Calculated Grüneisen parameter, band gap, lattice parameter a and Debye temperature of crystals of space group Pm-3m that contain selenium

Here are the calculated Grüneisen parameter, band gap, lattice parameter a and Debye temperature of 12 crystals of space group Pm-3m that contain selenium. Method: PBEsol, run in Quantum ESPRESSO 7.5.

```
crystal   Grüneisen parameter at 300 K  band gap (eV)   a (Å)  elastic Debye temperature (K)
SrPb3Se4                          2.27           0.30  6.1279                            208
Ba4Se3S                           1.50           1.86  6.5079                            222
Sn3PbSe4                          2.61           0.00  5.9796                            234
Ba4SeS3                           1.49           1.96  6.4001                            242
Sr3CaSe4                          1.51           2.00  6.1231                            280
Sr4Se3S                           1.48           2.09  6.1420                            281
La4PSe3                           1.61           0.00  6.0054                            282
Y4Se3S                            1.99           0.00  5.6337                            301
Mg3PbSe4                          2.20           0.00  5.6751                            302
SrCa3Se4                          1.50           1.91  5.9608                            314
Ca4Se3S                           1.51           1.94  5.8078                            360
Ca4SeS3                           1.49           2.08  5.6927                            422
```

Where the Grüneisen parameter is larger, the band gap is usually smaller. Compare SrPb3Se4 and La4PSe3. SrPb3Se4 has a larger Grüneisen parameter (2.27, against 1.61 for La4PSe3), but a larger band gap (0.30 eV, against 0.00 eV). Of all crystals here, Sn3PbSe4 has the largest Grüneisen parameter (2.61) and Sr4Se3S the smallest Grüneisen parameter (1.48).